**Calculated mean nearest-neighbour distance, Young's modulus and Poisson's ratio for crystals that contain selenium**

I ran MACE-MPA-0+D3(BJ) calculations in MACE 0.3.16 for 7 crystals that contain selenium and collected their mean nearest-neighbour distance, Young's modulus and Poisson's ratio in the table below.

| crystal | mean nearest-neighbour distance (Å) | Young's modulus (GPa) | Poisson's ratio |
|---|---|---|---|
| W3Se2S4 (Cm) | 2.43 | 101.5 | 0.221 |
| ScSiSe3 (R-3) | 2.37 | 58.3 | 0.220 |
| ZrSeS (P3m1) | 2.60 | 55.8 | 0.237 |
| Sn3Se5S (Cm) | 2.67 | 43.2 | 0.243 |
| Bi2Sb2TeSe2S3 (Pm) | 2.83 | 43.0 | 0.304 |
| In2CdSe3S (P1) | 2.56 | 38.5 | 0.308 |
| Bi5Sb3Se12 (Pm) | 2.76 | 36.4 | 0.323 |

Of all entries, Bi2Sb2TeSe2S3 comes out with the largest mean nearest-neighbour distance (2.83 Å). The smallest mean nearest-neighbour distance is that of ScSiSe3, at 2.37 Å. On the whole, the mean nearest-neighbour distance is larger where the Poisson's ratio is higher. An exception is In2CdSe3S: its Poisson's ratio is higher than that of Sn3Se5S (0.308 against 0.243), yet its mean nearest-neighbour distance is smaller (2.56 Å against 2.67 Å).